# Maximum shift of a host atom, outward shift of the neighbours and defect formation energy in zinc vacancies in crystals that contain oxygen

This table covers 15 zinc vacancies in crystals that contain oxygen. It gives their maximum shift of a host atom, outward shift of the neighbours and defect formation energy, calculated with SevenNet-l3i5. The program was SevenNet.

```
crystal    crystal structure                                                               defect  max. shift of a host atom (Å)  mean outward shift of neighbours (Å)  defect formation energy (eV)
MgZn3O4                 P3m1                           Zn vacancy (site 4 of 6), cell of 47 atoms                          0.616                                 0.385                           5.0
Zn5CdO6                   R3                           Zn vacancy (site 1 of 3), cell of 23 atoms                          0.531                                 0.293                           5.2
Zn4S3O                 P-43m                                         Zn vacancy, cell of 31 atoms                          0.468                                 0.028                           3.5
MgZn7O8                 P3m1                           Zn vacancy (site 4 of 7), cell of 47 atoms                          0.425                                 0.340                           5.0
MgZn2O3                 P3m1                           Zn vacancy (site 2 of 4), cell of 35 atoms                          0.382                                 0.378                           5.3
Mg2Zn3O5                 R3m                           Zn vacancy (site 3 of 3), cell of 29 atoms                          0.327                                 0.293                           5.3
MgZnSiO4          I2_12_12_1                                         Zn vacancy, cell of 27 atoms                          0.302                                 0.176                           6.3
MgZn4O5                  R3m                           Zn vacancy (site 1 of 4), cell of 29 atoms                          0.288                                 0.263                           5.2
MgZn2CdO4               P3m1                           Zn vacancy (site 1 of 2), cell of 31 atoms                          0.258                                 0.208                           5.4
MgZn5O6                 C222                           Zn vacancy (site 2 of 3), cell of 23 atoms                          0.227                                 0.196                           5.4
Mg3Zn2O5                C2/m                                         Zn vacancy, cell of 29 atoms                          0.159                                 0.128                           4.1
ZnIn2O4               spinel                                         Zn vacancy, cell of 27 atoms                          0.158                                 0.156                           5.9
Zn2SiO4                I-42d                                         Zn vacancy, cell of 27 atoms                          0.135                                 0.114                           6.3
MgZnO2                  R-3m                                         Zn vacancy, cell of 31 atoms                          0.134                                 0.108                           4.1
Mg3ZnO4                 Cmmm  Zn vacancy, −1% biaxial strain in the (001) plane, cell of 31 atoms                          0.097                                 0.081                           4.4
```

In this table the outward shift of the neighbours and the defect formation energy show no clear relation.

Defect energies here are for neutral defects. Atoms are exchanged with the pure elements.